Crystals that contain yttrium compared by Young's modulus and volume per atom

Given: the Young's modulus and volume per atom of 13 crystals that contain yttrium, as calculated with PET-MAD-S 1.6 in UPET 0.3.1. Unlike the other columns, the mean atomic mass comes from the formula, not from the calculations.

```
crystal           Young's modulus (GPa)  volume per atom (Å³)  mean atomic mass (u)
Sr2Y2P2C (P-6m2)                  62.20                27.158                    61
Y4PSe3 (Pm-3m)                    86.35                23.619                    78
Y2Sc3InN6 (Pm)                   159.20                14.857                    43
RbKY2Cd2As4 (Cm)                  65.91                27.224                    83
Y6GaInC2 (Fm-3m)                 153.56                23.239                    74
YSc5N6 (P2/m)                    362.73                11.836                    33
YBi2 (Cmce)                       62.98                30.473                   169
YFe2Si2 (I4/mmm)                 187.07                14.738                    51
LaY4N5 (R-3m)                    260.24                15.399                    56
CsYZnTe3 (Cmcm)                   32.98                36.593                   112
YSc2N3 (C2/m)                    328.93                12.481                    37
YV2InO8 (I-4)                    145.31                11.387                    36
YIn2N3 (Cmcm)                    152.89                15.536                    60
```

As a tendency, the volume per atom is smaller where the Young's modulus is higher. Compare LaY4N5 and YV2InO8: LaY4N5 has the higher Young's modulus (260.24 GPa, 145.31 GPa), but the larger volume per atom (15.399 Å³, 11.387 Å³). YSc5N6 has the highest Young's modulus in the table, 362.73 GPa. CsYZnTe3 has the lowest Young's modulus, 32.98 GPa.

Such calculations leave open whether every crystal here can be made. Some exist only on paper.